We calculate the volume per atom, density of states near the Fermi level and formation energy of 12 crystals that contain carbon with PBEsol, using GPAW 26.7.0, and collect the values in the table below.

| crystal | structure | volume per atom (Å³) | DOS within 0.2 eV of the Fermi level (states/eV per atom) | formation energy (eV/atom) |
|---|---|---|---|---|
| Si3Ge3C2 | Cm | 15.672 | 0.12 | 0.35 |
| Si4Ge3C | Amm2 | 18.255 | 0.13 | 0.26 |
| Si4Ge3C | P-43m | 18.094 | 0.06 | 0.22 |
| Na6CS | P-6m2 | 21.079 | 0.23 | 0.15 |
| Mo4C3 | Cmmm | 10.954 | 0.43 | -0.09 |
| MgScHC | P4/mmm | 11.431 | 0.14 | -0.36 |
| Ti2Ru2CN | I-4m2 | 11.450 | 0.72 | -0.44 |
| HfTiC2 | P3m1 | 13.329 | 0.11 | -0.58 |
| Ta3Nb2C5 | C2/m | 10.967 | 0.33 | -0.67 |
| ZrNbC2 | R-3m | 11.751 | 0.31 | -0.83 |
| Nb4CN3 | Cmmm | 10.607 | 0.42 | -1.08 |
| HfTaCN | P4/mmm | 11.225 | 0.31 | -1.23 |

Si4Ge3C (P-43m) marks the lower end of the density of states near the Fermi level values with 0.06 states/eV per atom, and Ti2Ru2CN the upper end with 0.72 states/eV per atom. The table shows a tendency for the density of states near the Fermi level to decrease as the volume per atom increases. Counter to this tendency, the density of states near the Fermi level of Na6CS (0.23 states/eV per atom) is higher than that of HfTiC2 (0.11 states/eV per atom), even though the volume per atom of Na6CS is larger (21.079 Å³ vs 13.329 Å³). The volume per atom hardly separates MgScHC (11.431 Å³) from Ti2Ru2CN (11.450 Å³), while the density of states near the Fermi level does: 0.14 states/eV per atom against 0.72 states/eV per atom. The 3 crystals that contain nitrogen have a mean density of states near the Fermi level of 0.48 states/eV per atom, the others a mean of 0.21 states/eV per atom. Some of the crystals here exist only on paper, and calculations like these do not tell which of them can be made.